## Computed band gap and volume per atom for a set of crystals that contain selenium

The following data cover 20 crystals that contain selenium. For each crystal they give the band gap and volume per atom, calculated with HSE06 in VASP 6.6.1.

```
crystal               band gap (eV)  volume per atom (Å³)
GaInCuAgSe4 (I-4)               1.1                 24.99
Zn3Be2Se4S (R3m)                3.1                 20.06
Sn2SeS3 (R-3m)                  1.7                 24.40
Li2Se (Pn-3m)                   3.5                 27.54
Ca2Mg4Se3S3 (P2/c)              3.4                 20.72
Mg5TeSe2S2 (Cm)                 2.6                 20.34
Mg4CdSe3S2 (I-4m2)              3.0                 25.25
ScCuSe2 (R-3m)                  2.0                 25.32
Ga2GeSe (I-42d)                 1.1                 24.01
Ga2Te2Se (Cc)                   2.1                 30.08
SnPbTeSe (Pc)                   0.8                 32.31
BeCu2GeTeSe3 (P1)               1.2                 21.67
MgSe (R3m)                      3.6                 26.27
AlCuSeS (I2_12_12_1)            2.7                 20.19
CuAgHgSiSe4 (I-4)               0.9                 24.30
AlGa2Cd3As3Se3 (Cm)             1.4                 25.58
AlGaSe2 (I4/mcm)                0.6                 23.70
Cu2HgSnSe2S2 (Fmm2)             0.6                 23.20
Al2TeSe2 (P1)                   2.9                 27.81
Mg5TeSe4 (I4/m)                 2.2                 21.47
```

The volume per atom and the band gap do not appear to be related in any clear way in these data. A mean volume per atom of 22.02 Å³ is found for the 7 crystals that contain sulfur. The other crystals give a mean of 25.77 Å³. A similar volume per atom does not imply a similar band gap. GaInCuAgSe4 and Mg4CdSe3S2 have volumes per atom of 24.99 Å³ and 25.25 Å³ but band gaps of 1.1 eV and 3.0 eV.